## Data brief on crystals that contain chromium: density of states near the Fermi level, degree of spin polarisation near the Fermi level, net spin moment per atom and Fermi velocity

I ran LDA calculations in SIESTA on 13 crystals that contain chromium, and the table below collects their density of states near the Fermi level, degree of spin polarisation near the Fermi level, net spin moment per atom and Fermi velocity. The geometries come from an earlier relaxation with PBEsol.

| crystal | DOS within 0.2 eV of the Fermi level (states/eV per atom) | degree of spin polarisation (%) | net moment per atom (μB) | mean Fermi velocity (×10⁵ m/s) |
|---|---|---|---|---|
| NbCrN2 (R-3m) | 0.51 | 1.3 | 0.46 | 4.925 |
| TaCrN2 (R-3m) | 0.48 | 4.7 | 0.44 | 5.361 |
| CrCoTeSe (P3m1) | 0.97 | 13.7 | 1.09 | 2.393 |
| TaCrN2 (Cm) | 0.69 | 34.8 | 0.38 | 3.105 |
| HfCrN2 (P-6m2) | 0.54 | 35.1 | 0.43 | 2.690 |
| CrTe (NiAs type) | 0.73 | 36.7 | 1.72 | 3.604 |
| CrMoN2 (R-3m) | 0.71 | 38.8 | 0.63 | 3.442 |
| ZrCrCN (R3m) | 0.64 | 50.7 | 0.51 | 2.797 |
| CrB2 (P6/mmm) | 0.87 | 53.5 | 0.18 | 2.691 |
| CrFeTe2 (P-3m1) | 0.53 | 57.6 | 1.01 | 3.650 |
| CrCuTeSe (P3m1) | 0.25 | 66.2 | 0.76 | 3.398 |
| CrGaCo2 (Heusler) | 1.09 | 94.1 | 0.75 | 1.203 |
| HfCrNO (R3m) | 0.43 | 94.2 | 0.25 | 2.507 |

Of all entries, CrTe shows the largest net spin moment per atom, 1.72 μB. At the other end is CrB2, with 0.18 μB. The density of states near the Fermi level does not follow the net spin moment per atom in any clear way here.